**Results for films with (110) faces: minimum direct gap, electron affinity and mean nearest-neighbour distance**

In the table below are the minimum direct gap, electron affinity and mean nearest-neighbour distance of 7 films with (110) faces. These values were not taken from elsewhere but calculated by us with PBEsol in VASP.

\begin{tabular}{lrrrrr}
\hline
crystal & crystal structure & film & minimum direct gap (eV) & electron affinity (eV) & mean nearest-neighbour distance (Å) \\
\hline
Li2ClF(110) & P4/mmm & 16.5 Å & 6.3 & 1.218 & 2.098 \\
SiO2(110) & C222\_1 & 8.7 Å & 5.2 & 3.152 & 1.617 \\
Al5Ga2N7(110) & – & 11 Å, Ga at the surface & 2.5 & 3.591 & 1.871 \\
Ti2N2O(110) & Cmc2\_1 & 15.4 Å & 2.2 & 2.590 & 1.829 \\
HgS(110) & zinc blende & 4.2 Å & 1.2 & 4.321 & 2.460 \\
MgSiP2(110) & I-42d & 12.2 Å & 1.1 & 4.340 & 2.292 \\
ZnO(110) & zinc blende & 11.3 Å & 1.0 & 4.975 & 1.933 \\
\hline
\end{tabular}

Among these crystals, Li2ClF(110) has the largest minimum direct gap, at 6.3 eV, while ZnO(110) has the smallest, at 1.0 eV. As the minimum direct gap becomes larger, the electron affinity generally becomes smaller, though a few crystals may depart from this pattern. Against this trend, SiO2(110) combines a larger minimum direct gap than Ti2N2O(110) (5.2 eV versus 2.2 eV) with an electron affinity that is larger (3.152 eV versus 2.590 eV).